## Calculated Young's modulus, longitudinal speed of sound and mean nearest-neighbour distance for crystals that contain tantalum

Here are 15 crystals that contain tantalum. The Young's modulus, longitudinal speed of sound and mean nearest-neighbour distance in each row come from MACE-MPA-0 calculations run in MACE 0.3.16.

```
crystal              Young's modulus (GPa)  longitudinal speed of sound (km/s)  mean nearest-neighbour distance (Å)
Ta4InTe4Se4 (F-43m)                  45.95                                 3.1                                2.626
LaTa2AlO8 (Cm)                       69.12                                 5.0                                1.933
LaY3Ta2Nb2O16 (C2)                  151.87                                 5.8                                1.985
TaNb2VO8 (P2/m)                     164.12                                 6.2                                1.974
TaNbRu2 (P4/mmm)                    177.09                                 4.9                                2.733
HfTaSi2 (P4/mmm)                    182.68                                 4.8                                2.607
TaNb3O8 (C2/m)                      195.08                                 7.0                                2.021
TaVO4 (Cmmm)                        197.75                                 6.3                                2.002
YTaO4 (P2_1/c)                      220.55                                 6.5                                2.029
YTaSi2O8 (I-4)                      232.19                                 7.2                                1.752
Li2TaSbO6 (R-3)                     232.63                                 6.5                                2.000
TiTaSiC (P4/mmm)                    249.38                                 6.1                                2.332
Ta2VN3 (P3)                         254.36                                 5.9                                2.022
TaNb2Al9 (Immm)                     281.43                                 7.6                                2.669
TaNb3P4 (C2)                        293.16                                 6.8                                2.513
```

Crystals with a higher Young's modulus mostly have a higher longitudinal speed of sound too. TaNb3O8 and Ta2VN3 are one counterexample. The Young's modulus of Ta2VN3 (254.36 GPa) is higher than that of TaNb3O8 (195.08 GPa), but the longitudinal speed of sound of Ta2VN3 (5.9 km/s) is lower than that of TaNb3O8 (7.0 km/s). The longitudinal speed of sound ranges from 3.1 km/s for Ta4InTe4Se4 up to 7.6 km/s for TaNb2Al9.